Calculated volume per atom and refractive index of crystals of space group C2/m that contain nitrogen

The table lists the volume per atom and refractive index of 11 crystals of space group C2/m that contain nitrogen, calculated with r2SCAN in the unnamed code.

```
crystal,volume per atom (Å³),long-wavelength refractive index
GaAlN2,8.823,2.4
ScAlN2,9.943,2.7
Sc4AlGaN6,10.520,2.9
MgZn2C3N6,10.680,2.0
Sc4AlInN6,11.093,2.9
Zn2CdC3N6,11.410,2.1
TaZnCdN3,11.615,3.1
Ta2ZnCd3N6,12.236,3.2
ZnCd2C3N6,12.283,2.1
Y2C3N6,12.750,2.1
ThCN,16.964,2.6
```

Sorting by volume per atom gives no clear order in refractive index. The volume per atom ranges from 8.823 Å³ for GaAlN2 to 16.964 Å³ for ThCN.